Below are the longitudinal speed of sound, elastic constant C33, transverse speed of sound and Poisson's ratio of 10 crystals that contain antimony, each obtained from a PET-MAD-S 1.6 calculation in UPET 0.3.1.

| crystal | structure | longitudinal speed of sound (km/s) | C33 (GPa) | transverse speed of sound (km/s) | Poisson's ratio |
|---|---|---|---|---|---|
| In2AuSn2Sb | R3m | 3.0 | 88.7 | 1.32 | 0.377 |
| BaSb2 | P6/mmm | 3.0 | 51.0 | 1.43 | 0.349 |
| In6SbAs3N2 | P3m1 | 4.0 | 130.5 | 2.04 | 0.330 |
| Ga3SbPN | P3m1 | 4.7 | 166.1 | 2.41 | 0.325 |
| AuSbTe2 | R3m | 2.9 | 61.2 | 1.51 | 0.314 |
| In5Sb4As | R3m | 3.6 | 85.9 | 1.97 | 0.294 |
| AlInSbAs | R3m | 4.2 | 99.5 | 2.27 | 0.294 |
| GaIn2SbAs2 | I-4m2 | 4.0 | 80.2 | 2.21 | 0.281 |
| GaIn2Sb3 | P3m1 | 3.7 | 87.1 | 2.04 | 0.277 |
| GaInSb2 | P-4m2 | 3.7 | 65.8 | 2.08 | 0.270 |

A higher longitudinal speed of sound mostly goes with a higher elastic constant C33 in this table. Compare GaIn2SbAs2 and In2AuSn2Sb: longitudinal speed of sound 4.0 km/s against 3.0 km/s, elastic constant C33 80.2 GPa against 88.7 GPa. Despite the higher longitudinal speed of sound, GaIn2SbAs2 has the lower elastic constant C33. BaSb2 sits at the bottom in elastic constant C33 with 51.0 GPa. Ga3SbPN sits at the top with 166.1 GPa. Caveat: makeability is not tested here, and some of these crystals exist only on paper.